The table below lists the band gap, formation energy and lattice parameter a of 7 crystals of space group P4/mmm that contain lead, all calculated with revTPSS in VASP 6.6.1.

```json
[
  {"crystal": "CaSn2Pb", "band gap (eV)": 0.000, "formation energy (eV/atom)": -0.4607, "a (Å)": 4.764},
  {"crystal": "CaSnPb2", "band gap (eV)": 0.000, "formation energy (eV/atom)": -0.4047, "a (Å)": 4.824},
  {"crystal": "SnPbTeS", "band gap (eV)": 0.000, "formation energy (eV/atom)": -0.3257, "a (Å)": 4.389},
  {"crystal": "Pb2SeS", "band gap (eV)": 0.273, "formation energy (eV/atom)": -0.5407, "a (Å)": 4.294},
  {"crystal": "Pb4Se3S", "band gap (eV)": 0.302, "formation energy (eV/atom)": -0.5681, "a (Å)": 4.309},
  {"crystal": "TaAlPb2O6", "band gap (eV)": 1.414, "formation energy (eV/atom)": -2.2334, "a (Å)": 3.964},
  {"crystal": "ZrTiPb2O6", "band gap (eV)": 1.707, "formation energy (eV/atom)": -2.3807, "a (Å)": 4.078}
]
```

Averaged over the 3 crystals that contain tin, the band gap is 0.000 eV. For the remaining crystals the average is 0.924 eV. If you sort the table by band gap, you will find that a larger band gap generally means a lower formation energy.